## Mean nearest-neighbour distance, formation energy and band gap across a set of crystals that contain gallium

Using VASP with r2SCAN, the mean nearest-neighbour distance, formation energy and band gap were calculated for 19 crystals that contain gallium. The table below shows what came out. The mean atomic mass is given for reference. It follows from the formula and is not something the calculations produce.

| crystal | structure | mean atomic mass (u) | mean nearest-neighbour distance (Å) | formation energy (eV/atom) | band gap (eV) |
|---|---|---|---|---|---|
| LaSc6GaN8 | C2/m | 36.9 | 2.16 | -1.746 | 0.00 |
| GaInCu2O4 | Imm2 | 47.0 | 1.90 | -1.415 | 0.83 |
| Y3Al3Ga2N8 | P3m1 | 37.4 | 1.98 | -1.244 | 1.87 |
| YAlGa2N4 | I-4 | 38.9 | 1.97 | -1.068 | 2.46 |
| AlGa2N3 | R3 | 34.7 | 1.91 | -1.012 | 3.07 |
| KNaAlGaTe4 | I222 | 83.6 | 2.85 | -0.828 | 1.27 |
| Al2GaP3 | Imm2 | 36.1 | 2.37 | -0.669 | 1.92 |
| Zr3HfGa2 | Fmm2 | 98.6 | 2.81 | -0.519 | 0.00 |
| La5Ga3 | P6_3/mcm | 113.0 | 3.18 | -0.509 | 0.00 |
| Al3GaIn2As6 | Cm | 69.2 | 2.48 | -0.504 | 1.18 |
| Ga5InP6 | Cm | 54.1 | 2.37 | -0.475 | 1.72 |
| Al2Ga2SbAs2P | Aem2 | 62.0 | 2.45 | -0.454 | 1.02 |
| AlGaTlP3 | P3m1 | 65.7 | 2.40 | -0.320 | 0.90 |
| Ga2SbP | P3m1 | 73.0 | 2.44 | -0.273 | 0.00 |
| Ga4InSb3P2 | Imm2 | 82.1 | 2.48 | -0.270 | 0.28 |
| GaIn5N6 | R3 | 60.7 | 2.07 | -0.198 | 0.29 |
| Ga2InBi2Sb | P3m1 | 132.3 | 2.73 | -0.095 | 0.00 |
| Ga2SbAs2P | Imm2 | 73.7 | 2.47 | -0.068 | 0.00 |
| Ga3Au | Pm-3n | 101.5 | 2.69 | 0.074 | 0.00 |

In this table, a higher mean atomic mass mostly comes with a larger mean nearest-neighbour distance. We should read this as a tendency, since not every pair of crystals follows it. One exception is given by GaInCu2O4 and Al2GaP3, with values of mean atomic mass of 47.0 u and 36.1 u and values of mean nearest-neighbour distance of 1.90 Å and 2.37 Å. Here the crystal with the higher mean atomic mass, GaInCu2O4, has the smaller mean nearest-neighbour distance.